For 11 films with (11-20) faces that contain carbon, I calculated the surface energy and density of states near the Fermi level with r2SCAN, using the unnamed code. The values are collected below.

```
crystal,crystal structure,film,surface energy (J/m²),DOS within 0.2 eV of the Fermi level (states/eV per atom)
V2C(11-20),CdI2 type,5.7 Å,3.7,1.0
MoC(11-20),WC type,5.8 Å,3.6,0.5
HfTiCN(11-20),R3m,9.4 Å,3.4,0.4
TiNb3C2N2(11-20),P-6m2,7.6 Å,3.1,0.6
TaMoCN(11-20),P3m1,4.4 Å,2.9,0.4
TiTaAlC(11-20),P-3m1,7.7 Å,2.8,0.5
W2SiC(11-20),P-6m2,5.9 Å,2.7,0.5
WC(11-20),wurtzite,9.4 Å,2.2,0.4
Si5C3(11-20),P3m1,4.8 Å,1.6,0.1
In2CO(11-20),P3m1,5.6 Å,1.1,0.3
Si3C(11-20),R3m,6.8 Å,1.1,0.2
```

The density of states near the Fermi level ranges from 0.1 states/eV per atom for Si5C3(11-20) to 1.0 states/eV per atom for V2C(11-20). There is a general tendency for the density of states near the Fermi level to be higher in crystals whose surface energy is higher, with some departures. Compare HfTiCN(11-20) with TiTaAlC(11-20). The surface energy is 3.4 J/m² for HfTiCN(11-20) and 2.8 J/m² for TiTaAlC(11-20), so it is higher for HfTiCN(11-20), yet the density of states near the Fermi level of HfTiCN(11-20), 0.4 states/eV per atom, is lower than the 0.5 states/eV per atom of TiTaAlC(11-20).